Volume per atom, formation energy and band gap of crystals of space group I4/mcm that contain lead

The table lists the volume per atom, formation energy and band gap of 10 crystals of space group I4/mcm that contain lead, calculated with PBE in VASP 6.6.1.

| crystal | volume per atom (Å³) | formation energy (eV/atom) | band gap (eV) |
|---|---|---|---|
| CsPbCl3 | 36.73 | -1.5663 | 2.386 |
| HfPbO3 | 14.14 | -2.5781 | 2.257 |
| CsPbBr3 | 42.10 | -1.4076 | 1.942 |
| PbTiO3 | 12.50 | -2.3019 | 1.592 |
| CdPbTe2 | 30.85 | -0.2941 | 0.210 |
| SrPbO3 | 15.40 | -1.6956 | 0.172 |
| CdPbS2 | 23.20 | -0.4190 | 0.171 |
| PtPb2 | 24.55 | -0.1450 | 0.000 |
| PdPb2 | 24.38 | -0.2001 | 0.000 |
| ZnPb2 | 26.65 | 0.0575 | 0.000 |

As the band gap rises, the formation energy mostly drops, though not in every case. CsPbCl3 runs against this trend: its band gap is larger than that of PbTiO3 (2.386 eV against 1.592 eV), yet its formation energy, at -1.5663 eV/atom, is higher than the -2.3019 eV/atom of PbTiO3. With almost equal band gaps, 0.172 eV for SrPbO3 and 0.171 eV for CdPbS2, the two still differ clearly in formation energy: -1.6956 eV/atom against -0.4190 eV/atom.